The table below lists the formation energy and maximum zone-centre phonon frequency without LO shift of 7 crystals that contain carbon. I calculated all values with PBE in VASP 6.6.1.

| crystal | formation energy (eV/atom) | max. phonon at Γ, no LO shift (cm⁻¹) |
|---|---|---|
| Li2CO3 (C2/c) | -1.95 | 1449 |
| NbVC2 (P4/mmm) | -0.49 | 653 |
| NbMoCN (P6_3mc) | -0.54 | 665 |
| Ti3AuC (Pm-3m) | -0.66 | 678 |
| Ta2VC3 (P-3m1) | -0.57 | 660 |
| Ti2CO6 (C222) | -2.34 | 1109 |
| WC (WC type) | -0.20 | 601 |

- A higher maximum zone-centre phonon frequency without LO shift tends to come with a lower formation energy here, although the pattern is not strict.
- Compare Li2CO3 with Ti2CO6: with maximum zone-centre phonon frequency without LO shift values of 1449 cm⁻¹ and 1109 cm⁻¹, the maximum zone-centre phonon frequency without LO shift of Li2CO3 is higher. Its formation energy, however, is higher, at -1.95 eV/atom against -2.34 eV/atom.
- Of all entries, WC has the highest formation energy, at -0.20 eV/atom, and Ti2CO6 the lowest, at -2.34 eV/atom.